Crystals of space group R-3m that contain nitrogen, calculated volume per atom, formation energy and density of states near the Fermi level

The table lists 15 crystals of space group R-3m that contain nitrogen with their volume per atom, formation energy and density of states near the Fermi level, calculated with PBEsol in VASP. The mean atomic mass requires no calculation beyond the formula.

```
crystal,volume per atom (Å³),formation energy (eV/atom),mean atomic mass (u),DOS within 0.2 eV of the Fermi level (states/eV per atom)
Ag5Br2N,19.8,0.307,89,0.2
CdSiN2,15.1,0.393,42,0.2
Hf5CN4,11.5,-1.814,96,0.3
Zr2Hf2NbN5,11.4,-1.834,70,0.3
Zr2Ti2C3N,11.2,-1.123,41,0.2
Ru2N,10.8,0.429,72,1.0
Zr2HfTi2N5,10.7,-1.932,53,0.4
Ta2Nb3N5,10.5,-1.161,71,0.4
Hf2Ti3N5,10.1,-1.940,57,0.4
ZrAlN2,10.1,-1.475,37,0.2
TiMo3N4,9.7,-0.740,49,0.5
Ti2NO,9.5,-2.324,31,0.4
Ti5CN4,9.4,-1.759,31,0.4
ZrV4N5,9.1,-1.291,37,0.7
V3Mo2N5,9.0,-0.842,41,0.7
```

Of all entries, the volume per atom is largest for Ag5Br2N, at 19.8 Å³, and smallest for V3Mo2N5, at 9.0 Å³. Where the volume per atom is larger, the mean atomic mass is mostly higher too. Against the tendency, the mean atomic mass of CdSiN2 is lower than that of Ta2Nb3N5 (42 u against 71 u), although CdSiN2 has the larger volume per atom (15.1 Å³ against 10.5 Å³). Zr2Ti2C3N and Hf2Ti3N5 likewise depart from the tendency. The volume per atom of Zr2Ti2C3N is larger (11.2 Å³ against 10.1 Å³), but its mean atomic mass, at 41 u, is lower than the 57 u of Hf2Ti3N5.